Let's start with the table. It holds the band gap, effective hole mass and formation energy of 16 crystals that contain chlorine, all computed with PBEsol in VASP.

\begin{tabular}{lrrrr}
\hline
crystal & structure & band gap (eV) & hole mass (mₑ) & formation energy (eV/atom) \\
\hline
Cs4ICl3 & Im-3m & 4.448 & 0.825 & -1.885 \\
KAuCl4 & P2\_1/c & 1.377 & 2.621 & -0.969 \\
Ba2BiSbCl2O4 & Amm2 & 2.954 & 3.088 & -2.156 \\
K4ScTaCl12 & R-3m & 1.611 & 2.056 & -1.858 \\
Cs2AgAuBr3Cl3 & Fmm2 & 0.435 & 0.246 & -1.101 \\
Cs2CdPbBr3Cl3 & R3m & 2.016 & 0.562 & -1.464 \\
NaBr2Cl & P4/mmm & 1.051 & 1.605 & -0.953 \\
CsMg2TlCl6 & P-6m2 & 4.366 & 1.652 & -1.777 \\
Rb2LuTlCl6 & P4/mmm & 0.330 & 0.224 & -1.778 \\
BaSnPCl & R3m & 1.080 & 0.862 & -1.148 \\
Cs2LiInCl6 & R-3m & 3.347 & 1.571 & -1.726 \\
In2BrCl & Amm2 & 0.650 & 0.263 & -0.764 \\
NaAsNCl & R3m & 1.139 & 0.669 & -0.371 \\
NaAgCl2 & P-3m1 & 1.477 & 1.310 & -1.124 \\
CsRb3Cl4 & Im-3m & 4.915 & 1.601 & -1.950 \\
KYBr2Cl2 & R3m & 3.998 & 1.054 & -2.059 \\
\hline
\end{tabular}

The band gap spans from 0.330 eV for Rb2LuTlCl6 up to 4.915 eV for CsRb3Cl4. As a rough pattern, crystals with a higher formation energy tend to have a smaller band gap, though not every pair follows it. One pair that breaks the pattern is KAuCl4 and Rb2LuTlCl6. The formation energy of KAuCl4 is −0.969 eV/atom and that of Rb2LuTlCl6 is −1.778 eV/atom, yet the band gap of KAuCl4, 1.377 eV, is larger than the 0.330 eV of Rb2LuTlCl6. There is a further exception when you compare NaAsNCl with Cs2AgAuBr3Cl3. The formation energy of NaAsNCl is higher (−0.371 eV/atom versus −1.101 eV/atom). Its band gap is nevertheless larger, 1.139 eV against 0.435 eV for Cs2AgAuBr3Cl3. Take CsMg2TlCl6 and Rb2LuTlCl6, with formation energy values of −1.777 eV/atom and −1.778 eV/atom. Those are nearly the same, but the band gap comes out as 4.366 eV for CsMg2TlCl6 and 0.330 eV for Rb2LuTlCl6.